The following defect formation energy, outward shift of the neighbours, density of states near the Fermi level and maximum shift of a host atom values were obtained from VASP 6.6.1 calculations with PBE+D3(BJ). The set comprised 10 point defects in crystals that contain selenium.

\begin{tabular}{lrrrrrr}
\hline
crystal & crystal structure & defect & defect formation energy (eV) & mean outward shift of neighbours (Å) & DOS within 0.4 eV of the Fermi level (states/eV per atom) & max. shift of a host atom (Å) \\
\hline
TaWMo2Se8 & Pmm2 & Se vacancy (next to 2 Mo and 1 Ta), cell of 23 atoms & 2.901 & -0.10 & 0.234 & 0.1 \\
TaSnSe2S2 & P3m1 & S vacancy (next to 3 Ta), cell of 23 atoms & 3.158 & 0.40 & 0.272 & 0.4 \\
NbSnSeS3 & P3m1 & Se vacancy, cell of 23 atoms & 2.240 & 0.33 & 0.279 & 0.4 \\
TiMoSe2S2 & P3m1 & Se-on-S antisite (site 4 of 4), cell of 36 atoms & 0.540 & 0.05 & 0.287 & 0.1 \\
ZrPtTeSe3 & P3m1 & Zr-on-Pt antisite, cell of 24 atoms & -1.294 & 0.15 & 0.291 & 0.2 \\
PtSe2 & CdI2 type & Pt vacancy, −2\% biaxial strain in the (0001) plane, cell of 26 atoms & 1.071 & 0.06 & 0.294 & 0.4 \\
ReWMo2Se8 & Pmm2 & Re-on-Mo antisite (site 1 of 2), cell of 24 atoms & 1.639 & 0.00 & 0.344 & 0.0 \\
Hf2Te2SeS & P3m1 & S vacancy, cell of 23 atoms & 4.528 & 0.05 & 0.360 & 0.1 \\
Hf2TiTa2Se10 & P3m1 & Se vacancy (site 9 of 10), cell of 44 atoms & 2.745 & 0.37 & 0.362 & 0.4 \\
V2Te3Se & P3m1 & Te vacancy (site 3 of 3), cell of 23 atoms & 1.636 & 0.33 & 0.638 & 2.0 \\
\hline
\end{tabular}

The density of states near the Fermi level did not follow the defect formation energy in any evident way.